This brief covers 6 crystals of space group Pm that contain selenium. Their band gaps were calculated with r2SCAN, run in VASP. The crystal structures had been relaxed beforehand with PBEsol. The mean atomic mass column follows directly from each formula and was not calculated.

```json
[
  {"crystal": "Cd6Sn2TeSe7", "band gap (eV)": 0.19, "mean atomic mass (u)": 99.52},
  {"crystal": "Hg6Sn2TeSe7", "band gap (eV)": 0.00, "mean atomic mass (u)": 132.58},
  {"crystal": "Ge4Te3Se", "band gap (eV)": 0.26, "mean atomic mass (u)": 94.04},
  {"crystal": "Pt2Te3Se", "band gap (eV)": 0.00, "mean atomic mass (u)": 141.99},
  {"crystal": "Zr3HfSe8", "band gap (eV)": 0.82, "mean atomic mass (u)": 90.33},
  {"crystal": "ZnCd3Te2SeS", "band gap (eV)": 0.96, "mean atomic mass (u)": 96.11}
]
```

Where the band gap is larger, the mean atomic mass is mostly lower. Compare ZnCd3Te2SeS with Ge4Te3Se: the band gap is 0.96 eV against 0.26 eV, so larger for ZnCd3Te2SeS, while the mean atomic mass of ZnCd3Te2SeS is higher, 96.11 u against 94.04 u.